### Density, formation energy and volume per atom across crystals of space group I4/m

We ran MACE-MPA-0 in MACE 0.3.16 on 6 crystals of space group I4/m. What came out is the density, formation energy and volume per atom you see in the table.

| crystal | density (g/cm³) | formation energy (eV/atom) | volume per atom (Å³) |
|---|---|---|---|
| Ca2TiRuO6 | 4.614 | -2.6090 | 11.70 |
| Cu4Mo | 9.073 | 0.2917 | 12.82 |
| Ca2TaBiO6 | 6.456 | -2.6018 | 14.56 |
| Sc5PN4 | 4.016 | -1.6907 | 12.89 |
| Nb5Sb4 | 8.243 | -0.3269 | 21.30 |
| Ni4Mo | 9.335 | -0.0784 | 11.77 |

Which crystal has the highest formation energy? That's Cu4Mo, at 0.2917 eV/atom. The lowest belongs to Ca2TiRuO6, at -2.6090 eV/atom. Now compare the formation energy with the density. A higher formation energy mostly comes with a higher density. The trend isn't perfect. Compare Cu4Mo with Ni4Mo. Formation energy: 0.2917 eV/atom and -0.0784 eV/atom. Density: 9.073 g/cm³ and 9.335 g/cm³. So Cu4Mo has the higher formation energy, but its density is lower.